# Crystals that contain fluorine: minimum direct gaps

For 13 crystals that contain fluorine, the minimum direct gaps were calculated at the HSE06@PBE level in GPAW. The results are tabulated below. The crystal structures had been relaxed with r2SCAN beforehand. No calculation was needed for the mean atomic mass, which followed from the formula.

```
crystal	structure	minimum direct gap (eV)	mean atomic mass (u)
CsF	rock salt	7.7	76.0
BaSrF4	P4/nmm	8.9	50.2
Y2PF3	Cmmm	1.9	44.3
BaIF	P4/nmm	5.0	94.4
AlF3	ReO3 type	10.9	21.0
BaSrCl2F2	Imma	7.1	55.6
KBaGeO3F	P-6m2	4.6	45.2
Ca2AsF	P-3m1	0.6	43.5
PbIF	P4/nmm	2.7	117.7
La2Lu2N3F3	Pm	3.3	72.7
K3TeF	Pm-3m	3.3	52.8
BaCdAsF	P4/nmm	1.6	85.9
CsPbF3	R3c	4.6	79.4
```

Across these crystals, the minimum direct gap gave no useful indication of the mean atomic mass. The largest minimum direct gap in the table belonged to AlF3, at 10.9 eV, and the smallest to Ca2AsF, at 0.6 eV.